**Maximum zone-centre phonon frequency without LO shift, minimum optical phonon frequency, density and mean nearest-neighbour distance of crystals that contain calcium**

The table below lists the maximum zone-centre phonon frequency without LO shift, minimum optical phonon frequency, density and mean nearest-neighbour distance of 16 crystals that contain calcium, calculated with PBEsol in VASP.

```
crystal          structure  max. phonon at Γ, no LO shift (cm⁻¹)  min. optical phonon at Γ (cm⁻¹)  density (g/cm³)  mean nearest-neighbour distance (Å)
SrCaPCl             P4/mmm                                251.14                             91.2            3.079                                 2.85
CaZn3O4              I-42m                                525.71                            138.1            4.808                                 2.01
CaGa6                Pm-3m                                370.73                            -89.4            3.715                                 2.59
CaBrF               P4/nmm                                345.82                             78.4            3.885                                 2.56
Ca2AsCl               P3m1                                250.38                             88.9            2.717                                 2.81
CaAlGe               P-6m2                                375.88                             40.4            3.471                                 2.71
Ca3ZnSe4             Pm-3m                                226.68                           -105.5            4.356                                 2.88
Sr2CaWO6              Pmmn                                854.85                           -162.3            5.763                                 2.07
CaZnTeSe              P3m1                                235.72                             31.2            4.107                                 2.59
CaHfO3    cubic perovskite                                639.74                           -160.3            6.604                                 2.20
Ca2BrN                R-3m                                411.60                             96.9            3.636                                 2.59
CaO2                I4/mmm                                921.20                           -100.3            3.349                                 1.81
Ca2PBr                R-3m                                265.15                             77.0            3.025                                 2.89
Ca3PbO4               C2/m                                449.50                             72.8            5.577                                 2.38
CaC2                   P-1                               1863.17                            239.0            2.292                                 1.69
Ca2RuH6              Fm-3m                               1825.44                            188.3            3.441                                 1.89
```

Ca2PBr has the largest mean nearest-neighbour distance in the table, at 2.89 Å, and CaC2 the smallest, at 1.69 Å. As a rule, the mean nearest-neighbour distance goes down as the maximum zone-centre phonon frequency without LO shift goes up, though not in every case. It does not hold for Ca2PBr and CaZnTeSe. Here the crystal with the higher maximum zone-centre phonon frequency without LO shift, Ca2PBr (265.15 cm⁻¹ against 235.72 cm⁻¹), is also the one whose mean nearest-neighbour distance is larger (2.89 Å against 2.59 Å). Imaginary phonon frequencies are shown in the table as negative numbers. Such a frequency means this form of the structure is not stable.